**Crystals that contain nickel: formation energy, volume per atom, density of states near the Fermi level and density**

For 17 crystals that contain nickel I calculated formation energy, volume per atom, density of states near the Fermi level and density with optB86b-vdW. The runs were done in VASP 6.6.1, and the results are in the table.

| crystal | formation energy (eV/atom) | volume per atom (Å³) | DOS within 0.2 eV of the Fermi level (states/eV per atom) | density (g/cm³) |
|---|---|---|---|---|
| NiAu2Sn (P4/mmm) | −0.016 | 16.858 | 0.67 | 14.070 |
| NiRu2 (P4/nmm) | 0.111 | 12.678 | 1.27 | 11.388 |
| NiMoGe (I4mm) | 0.015 | 13.471 | 0.64 | 9.338 |
| InNi4Ge3 (Im-3m) | −0.051 | 13.559 | 0.51 | 8.687 |
| Ni5GeAs (P4/mmm) | −0.260 | 12.113 | 0.60 | 8.637 |
| GaNi5As (P4/mmm) | −0.296 | 12.095 | 0.23 | 8.593 |
| CrFeNiCu (P4mm) | 0.132 | 11.141 | 1.03 | 8.573 |
| GaNi4Ge3 (Im-3m) | −0.156 | 12.663 | 0.45 | 8.563 |
| FeNi (CsCl type) | 0.104 | 11.257 | 1.58 | 8.448 |
| MgNiBi (half-Heusler) | −0.223 | 20.074 | 0.49 | 8.051 |
| AlNi4Ge3 (Im-3m) | −0.218 | 12.528 | 0.45 | 7.947 |
| CoNiSn8 (C222) | −0.125 | 22.492 | 0.54 | 7.880 |
| Ni4SiGe (R-3m) | −0.280 | 12.838 | 0.40 | 7.233 |
| Ni2Si (antifluorite) | −0.379 | 12.346 | 0.71 | 6.522 |
| NiSi (P2_13) | −0.392 | 11.418 | 0.34 | 6.310 |
| AlNi (CsCl type) | −0.668 | 11.917 | 0.41 | 5.969 |
| NiSi (rock salt) | 0.013 | 13.186 | 0.58 | 5.464 |

In most cases, the crystal with the higher formation energy also has the higher density of states near the Fermi level. InNi4Ge3 goes against this: its formation energy is higher than that of Ni2Si (−0.051 eV/atom against −0.379 eV/atom), yet its density of states near the Fermi level is lower (0.51 states/eV per atom against 0.71 states/eV per atom). Another case of this kind concerns GaNi5As and AlNi. Of the two, GaNi5As has the higher formation energy, −0.296 eV/atom as opposed to −0.668 eV/atom, whereas its density of states near the Fermi level is lower: 0.23 states/eV per atom against 0.41 states/eV per atom for AlNi. For AlNi4Ge3 −0.218 eV/atom, GaNi4Ge3 −0.156 eV/atom, InNi4Ge3 −0.051 eV/atom, where one element moves down its group, each step gives a larger value of formation energy. The formation energy of CrFeNiCu is the highest in the set (0.132 eV/atom), and that of AlNi is the lowest (−0.668 eV/atom).